**Results for crystals of space group I4/mmm: formation energy and volume per atom**

Using VASP at the PBE+U level, we obtain the formation energy and volume per atom of 17 crystals of space group I4/mmm, listed in the table. The column for the mean atomic mass follows from each formula and needs no calculation.

| crystal | formation energy (eV/atom) | mean atomic mass (u) | volume per atom (Å³) |
|---|---|---|---|
| GdAl4Ga4Ni4 | -0.494 | 60 | 14.56 |
| Ba2SrMn2O7 | -2.553 | 49 | 13.80 |
| Sr2MnSbO6 | -2.568 | 45 | 13.01 |
| Y2V3Ag2O10 | -2.448 | 42 | 12.74 |
| Ba5ScMn2O10 | -2.750 | 56 | 16.12 |
| Sr2CoAu2O6 | -1.547 | 66 | 13.81 |
| Na2Y2Mn3O10 | -2.418 | 32 | 11.48 |
| BaLa2Ni2O7 | -2.582 | 54 | 13.22 |
| Gd2Ir2S2O5 | -1.845 | 77 | 16.23 |
| Mn2Cd3O7 | -1.416 | 47 | 11.46 |
| Ca3Cr2O6 | -2.786 | 29 | 12.84 |
| Sr4V2FeO10 | -2.789 | 39 | 12.78 |
| Li5Ni2O2F5 | -2.611 | 20 | 8.77 |
| SrLu2MnF10 | -4.085 | 49 | 12.85 |
| La2V3Cu2O10 | -2.493 | 42 | 11.80 |
| CaV2Ag2O7 | -1.940 | 39 | 12.54 |
| Na3Ni2F7 | -2.632 | 27 | 12.97 |

The volume per atom and the mean atomic mass tend to move together: where the volume per atom is larger, the mean atomic mass is usually higher too. A comparison of Na3Ni2F7 and Mn2Cd3O7 runs against this tendency. Na3Ni2F7 has the larger volume per atom of the two (12.97 Å³ against 11.46 Å³), while its mean atomic mass (27 u) is lower than that of Mn2Cd3O7 (47 u).

Close values of the volume per atom (13.22 Å³ for BaLa2Ni2O7, 12.97 Å³ for Na3Ni2F7) do not bring close values of the mean atomic mass, which are 54 u and 27 u. The largest value of the volume per atom belongs to Gd2Ir2S2O5 (16.23 Å³) and the smallest to Li5Ni2O2F5 (8.77 Å³). The protocol does not test whether every crystal here can be made. Some are known only from calculations.